## Gap between filled and empty levels and maximum atomic spin moment for a set of point defects in crystals that contain hydrogen

For 10 point defects in crystals that contain hydrogen, gap between filled and empty levels and maximum atomic spin moment were computed at the mBJ level using VASP and are summarized in the table. All structures had been relaxed with r2SCAN prior to these calculations.

```
crystal,crystal structure,defect,gap between filled and empty levels (eV),max. spin moment of an atom (μB)
Mg2OsH6,Fm-3m,"Sc-doped, cell of 72 atoms",0.000,0.3
NaHF2,R-3m,"Pb-doped, cell of 32 atoms",3.451,0.4
NaH,rock salt,"Na vacancy, cell of 53 atoms",0.000,0.1
KVH3,cubic perovskite,"Mo-doped, cell of 40 atoms",0.000,2.6
MgH2,rutile,"Cu-doped, cell of 48 atoms",0.902,0.6
Mg2FeH6,Fm-3m,"H vacancy, cell of 35 atoms",1.659,0.6
LaYH6O6,P-6,"Li interstitial, cell of 29 atoms",1.352,0.0
CaMg3H8,Immm,"H vacancy (next to 1 Ca, 1 H and 2 Mg), cell of 23 atoms",1.383,0.1
KH,rock salt,"K interstitial, cell of 33 atoms",0.000,0.0
Li3AlH6,R-3,"Ge-doped, cell of 40 atoms",0.378,0.3
```

Maximum atomic spin moment varies independently of gap between filled and empty levels across the listed crystals, as far as the table shows.